## Crystals of space group I-42m: bulk modulus and elastic constant C33

For 11 crystals of space group I-42m, the table reports the bulk modulus and elastic constant C33. These are calculated values: VASP was used with PBEsol throughout.

```
crystal     bulk modulus (GPa)  C33 (GPa)
Rb2KNbO8                 32.46       41.8
CdAg2SnTe4               44.66       55.2
Tl2HgSiTe4               27.11       56.2
Rb2ScInSe4               22.68       70.8
ScGaAg2S4                69.80       75.3
In4SbAs2P                54.32       76.1
HfBeAg2S4                73.96       84.8
In2CdSnP4                65.75       91.6
Al4SbAs2P                70.13      103.2
Ga4SbAs2P                67.64      105.8
Al4AsP3                  83.13      122.6
```

The highest bulk modulus in the table belongs to Al4AsP3, at 83.13 GPa. The lowest belongs to Rb2ScInSe4, at 22.68 GPa. The bulk modulus and the elastic constant C33 tend to go together in this table: a higher bulk modulus usually comes with a higher elastic constant C33. Not every pair follows the trend. HfBeAg2S4, whose bulk modulus is higher than that of Ga4SbAs2P (73.96 GPa versus 67.64 GPa), has an elastic constant C33 of 84.8 GPa, which is lower than the 105.8 GPa found for Ga4SbAs2P. Consider Al4SbAs2P 70.13 GPa, Ga4SbAs2P 67.64 GPa, In4SbAs2P 54.32 GPa. Here a single element moves down its group, and the bulk modulus goes down with every step.